# Density, mean nearest-neighbour distance and formation energy of crystals of four elements

The table lists density, mean nearest-neighbour distance and formation energy for 7 crystals of four elements. All values were calculated with SevenNet-l3i5 in SevenNet 0.13.0.

| crystal | density (g/cm³) | mean nearest-neighbour distance (Å) | formation energy (eV/atom) |
|---|---|---|---|
| Th4As3PTe4 (I-42m) | 8.59 | 3.074 | -1.182 |
| Zr10AlSnPb6 (P-31m) | 9.22 | 2.951 | -0.349 |
| La6ZnGeC2 (P4/mmm) | 5.90 | 2.802 | -0.284 |
| BaCdPbO4 (I4mm) | 7.24 | 2.187 | -1.288 |
| SrTi2PbO6 (Pmn2_1) | 6.38 | 2.022 | -2.724 |
| TiSi3SnC3 (P3m1) | 4.17 | 2.012 | 0.348 |
| Si3Ge2CN8 (Pm) | 3.97 | 1.677 | -0.388 |

- Density spans from 3.97 g/cm³ for Si3Ge2CN8 to 9.22 g/cm³ for Zr10AlSnPb6. So Zr10AlSnPb6 has the highest density and Si3Ge2CN8 the lowest density.
- In most cases, the density is higher when the mean nearest-neighbour distance is larger. This is a tendency, not a law.
- Th4As3PTe4 goes against this. Its mean nearest-neighbour distance is larger than that of Zr10AlSnPb6, 3.074 Å against 2.951 Å. Yet its density is lower: 8.59 g/cm³ against 9.22 g/cm³.
- By mean nearest-neighbour distance, SrTi2PbO6 and TiSi3SnC3 are almost equal (2.022 Å and 2.012 Å). By density, they are not: 6.38 g/cm³ against 4.17 g/cm³.
- Of the crystals listed, 3 contain carbon. On average their density is 4.68 g/cm³, against 7.86 g/cm³ for the rest.

These results say nothing about whether the crystals can all be made. Some are known only on paper.